Calculated values of mean nearest-neighbour distance and density for 13 crystals that contain tantalum follow. Method: AM05, program: VASP. The mean atomic mass is not a calculated result. It follows from the formula.

| crystal | mean nearest-neighbour distance (Å) | mean atomic mass (u) | density (g/cm³) |
|---|---|---|---|
| Ta2MoO8 (Cmm2) | 1.88 | 53 | 6.40 |
| SrTaO3 (cubic perovskite) | 2.18 | 63 | 8.06 |
| Ta2NbMoP4 (P3m1) | 2.49 | 84 | 9.30 |
| TaSiGe (I4mm) | 2.70 | 94 | 10.33 |
| TaMo2N3 (P-62m) | 2.18 | 69 | 11.38 |
| TaNbN2 (Imm2) | 2.22 | 75 | 11.72 |
| TaNbN2 (P-3m1) | 2.21 | 75 | 11.74 |
| HfTa2NbGa2Co6 (P3m1) | 2.48 | 94 | 12.06 |
| TaIn (CsCl type) | 2.90 | 148 | 13.03 |
| Ta3CrC2 (P6_3/mmc) | 2.27 | 103 | 13.77 |
| Ta3MoN4 (P-6m2) | 2.20 | 87 | 13.85 |
| TaN (P-62m) | 2.07 | 97 | 14.47 |
| TaW6 (I4/mmm) | 2.72 | 183 | 19.39 |

Crystals with a larger mean nearest-neighbour distance mostly have a higher mean atomic mass as well. Counterexample: TaNbN2 (Imm2), mean nearest-neighbour distance 2.22 Å, mean atomic mass 75 u, against TaN, mean nearest-neighbour distance 2.07 Å, mean atomic mass 97 u. The mean nearest-neighbour distance is larger for TaNbN2 (Imm2), the mean atomic mass lower.

Another case is TaSiGe against Ta3CrC2. The mean nearest-neighbour distance is 2.70 Å for TaSiGe and 2.27 Å for Ta3CrC2, so TaSiGe has the larger mean nearest-neighbour distance. Its mean atomic mass, however, is lower, at 94 u compared with 103 u for Ta3CrC2. TaSiGe: mean nearest-neighbour distance 2.70 Å, mean atomic mass 94 u. TaW6: mean nearest-neighbour distance 2.72 Å, mean atomic mass 183 u. Close in mean nearest-neighbour distance, far apart in mean atomic mass.